Below, the electron affinity, ionisation energy and minimum direct gap are listed for 11 single layers that contain iodine. These values were obtained from calculations with HSE06@PBE in GPAW. Structural relaxation had been carried out beforehand with r2SCAN.

```
crystal  electron affinity (eV)  ionisation energy (eV)  minimum direct gap (eV)
KI                          1.5                     6.4                     4.96
CaI2                        2.2                     7.4                     5.71
TlI                         2.3                     5.7                     3.34
MgI2                        2.4                     7.0                     5.02
InI                         2.5                     5.3                     2.81
ZrI2                        3.4                     4.2                     0.88
NbS2I2                      3.5                     5.8                     2.43
ZrTe2I2                     3.8                     5.7                     1.89
HgI2                        4.0                     6.8                     2.82
InI3                        4.3                     7.0                     2.84
LaTe2I2                     4.3                     6.1                     1.87
```

The largest minimum direct gap in the table is found for CaI2 (5.71 eV), and the smallest for ZrI2 (0.88 eV). The ionisation energy and the minimum direct gap broadly rise together: the crystals with a higher ionisation energy mostly have a larger minimum direct gap. This does not hold for LaTe2I2 and InI. The ionisation energy of LaTe2I2 is higher (6.1 eV against 5.3 eV), but its minimum direct gap is smaller, at 1.87 eV against 2.81 eV.